For 13 films that contain germanium, the table gives the surface energy and mean nearest-neighbour distance. These are calculated values, obtained with SevenNet-l3i5 in SevenNet.

| crystal | crystal structure | film | surface energy (J/m²) | mean nearest-neighbour distance (Å) |
|---|---|---|---|---|
| SrAlGe(11-20) | P-6m2 | 6.4 Å | 0.652 | 2.7700 |
| NbWSi2Ge2(100) | C2/m | 16.3 Å | 0.958 | 2.6517 |
| TaMoSi2Ge2(100) | C2/m | 4.1 Å | 0.861 | 2.6114 |
| ScTaGe4(110) | F222 | 6.7 Å | 1.110 | 2.5991 |
| MnAlGe(100) | P4/nmm | 7.7 Å | 1.265 | 2.5062 |
| SrNi2Ge2(100) | I4/mmm | 6.2 Å | 0.752 | 2.4998 |
| Ge2TeS(010) | Cm | 8.1 Å | 0.204 | 2.4843 |
| TiNiGe(001) | Pnma | 10.6 Å | 1.840 | 2.4448 |
| V2CoRhGe2(100) | Pmn2_1 | 3.7 Å | 1.582 | 2.4298 |
| ZnCu2GeSe2S2(010) | Pmn2_1 | 13.2 Å | 0.112 | 2.3105 |
| Si2GeC(11-20) | R3m | 6.8 Å | 0.755 | 2.0123 |
| MgGeO3(11-20) | R-3 | 7.4 Å | 1.266 | 1.8937 |
| LiGeBO4(100) | I-4 | 4.6 Å | 0.628 | 1.5407 |

The surface energy spans a range from 0.112 J/m² for ZnCu2GeSe2S2(010) up to 1.840 J/m² for TiNiGe(001), which mark the lowest and highest values in the set. If you sort the entries by surface energy, the mean nearest-neighbour distance does not follow any clear pattern. MnAlGe(100) and MgGeO3(11-20) have nearly the same surface energy (1.265 J/m² and 1.266 J/m²), but their mean nearest-neighbour distances differ clearly: 2.5062 Å against 1.8937 Å.